Density of states near the Fermi level, surface energy and work function of films that contain zirconium

For 15 films that contain zirconium, the density of states near the Fermi level, surface energy and work function below were calculated with PBEsol using Quantum ESPRESSO.

\begin{tabular}{lrrrrr}
\hline
crystal & crystal structure & film & DOS within 0.2 eV of the Fermi level (states/eV per atom) & surface energy (J/m²) & work function (eV) \\
\hline
Zr3Hf(11-20) & P-6m2 & 6.4 Å & 1.4 & 1.891 & 3.3 \\
Zr3Cu2Rh(100) & Cmmm & 6.8 Å & 1.3 & 1.828 & 3.9 \\
Zr2Ir(101) & I4/mcm & 6.4 Å & 1.2 & 2.009 & 3.9 \\
Zr2GaBi(010) & Amm2 & 7.8 Å & 1.1 & 1.610 & 3.9 \\
ZrNi(010) & Cmcm & 9.9 Å & 0.9 & 1.746 & 3.7 \\
ZrCrCN(11-20) & P3m1 & 6.0 Å & 0.7 & 1.417 & 3.1 \\
ZrTaSi4(110) & F222 & 6.4 Å & 0.6 & 2.536 & 4.2 \\
ZrTaN2(010) & C2/m & 7.6 Å & 0.6 & 2.686 & 3.9 \\
Zr2Ti3N5(001) & C2/m & 14.6 Å & 0.4 & 2.154 & 2.3 \\
Zr3MoC4(010) & C2/m & 4.9 Å & 0.4 & 3.232 & 3.6 \\
ZrHfN2(110) & P4/mmm & 9.0 Å & 0.4 & 1.686 & 2.2 \\
Zr4CrN5(010) & Immm & 6.8 Å & 0.3 & 1.477 & 2.7 \\
ZrTi2CN2(110) & I4mm & 6.6 Å & 0.3 & 1.548 & 3.0 \\
ZrWN2(11-20) & P-6m2 & 7.3 Å & 0.3 & 1.153 & 2.9 \\
Zr3CN2(010) & Immm & 9.2 Å & 0.2 & 1.628 & 2.6 \\
\hline
\end{tabular}

Where the density of states near the Fermi level is higher, the work function is mostly larger as well. Zr3Hf(11-20) is an exception: its density of states near the Fermi level is higher than that of ZrTaSi4(110) (1.4 states/eV per atom against 0.6 states/eV per atom), yet its work function is smaller (3.3 eV against 4.2 eV). Of these crystals, Zr3Hf(11-20) has the highest density of states near the Fermi level, at 1.4 states/eV per atom, and Zr3CN2(010) the lowest density of states near the Fermi level, at 0.2 states/eV per atom. Of the crystals, 8 contain nitrogen. Their mean density of states near the Fermi level is 0.4 states/eV per atom, against 1.0 states/eV per atom for the rest.